Calculated mean nearest-neighbour distance and minimum optical phonon frequency for crystals of space group I4/mmm

For 10 crystals of space group I4/mmm, we compute the mean nearest-neighbour distance and minimum optical phonon frequency with PBE, using SIESTA 5.4.2, and collect the results in the table below.

<table>
<tr><th>crystal</th><th>mean nearest-neighbour distance (Å)</th><th>min. optical phonon at Γ (cm⁻¹)</th></tr>
<tr><td>Sc2SO2</td><td>2.271</td><td>−81.1</td></tr>
<tr><td>ZnCd2</td><td>2.968</td><td>60.4</td></tr>
<tr><td>SrLi2Ga2</td><td>2.740</td><td>67.7</td></tr>
<tr><td>BaRu2As2</td><td>2.668</td><td>76.9</td></tr>
<tr><td>Hf2Cd</td><td>3.067</td><td>87.0</td></tr>
<tr><td>Ti2Cd</td><td>2.834</td><td>104.5</td></tr>
<tr><td>ZrCo2Si6</td><td>2.383</td><td>133.3</td></tr>
<tr><td>TaNi2</td><td>2.590</td><td>175.6</td></tr>
<tr><td>Al2Ru</td><td>2.613</td><td>252.8</td></tr>
<tr><td>WSi2</td><td>2.621</td><td>258.5</td></tr>
</table>

The highest minimum optical phonon frequency we find is that of WSi2, 258.5 cm⁻¹, and the lowest minimum optical phonon frequency is that of Sc2SO2, −81.1 cm⁻¹. Sorting the crystals by minimum optical phonon frequency does not bring the mean nearest-neighbour distance into any clear order.

The table reports imaginary frequencies with a minus sign. Such a frequency tells us that this form of the structure is not stable.